Table of maximum atomic spin moments for crystals that contain europium

For 14 crystals that contain europium, the table gives the maximum atomic spin moments. The values come from calculations with LAK, carried out in VASP. A separate relaxation with PBEsol supplied the crystal structures. The formula alone fixes the mean atomic mass listed in the table.

| crystal | structure | mean atomic mass (u) | max. spin moment of an atom (μB) |
|---|---|---|---|
| EuSiCO | P3m1 | 52.01 | 6.07 |
| EuVSe4 | I4_1/amd | 86.46 | 6.21 |
| SrEuVO4 | I4mm | 50.65 | 6.23 |
| KEuHfMoO6 | F-43m | 56.15 | 6.40 |
| Eu2ZrTiO6 | P4/mmm | 53.90 | 6.43 |
| EuZn2AsP | P3m1 | 77.72 | 6.45 |
| EuZn2SbP | P3m1 | 87.09 | 6.45 |
| KEuHfWO6 | F-43m | 64.94 | 6.45 |
| KEuHfNbO6 | F-43m | 55.84 | 6.46 |
| EuZn2BiP | P3m1 | 104.53 | 6.46 |
| Eu2TeS | P4/mmm | 115.90 | 6.46 |
| EuAl2In2 | Imm2 | 87.11 | 6.46 |
| EuTl2 | P6_3/mmc | 186.91 | 6.50 |
| SrEuTl4 | P-6m2 | 176.18 | 6.52 |

- The maximum atomic spin moment ranges from 6.07 μB for EuSiCO to 6.52 μB for SrEuTl4.
- As a rule, a larger maximum atomic spin moment goes with a higher mean atomic mass, though the rule need not hold for every pair.
- The tendency does not hold for KEuHfNbO6 and EuVSe4. Although the maximum atomic spin moment is larger for KEuHfNbO6, at 6.46 μB compared with 6.21 μB, its mean atomic mass of 55.84 u is lower than the 86.46 u of EuVSe4.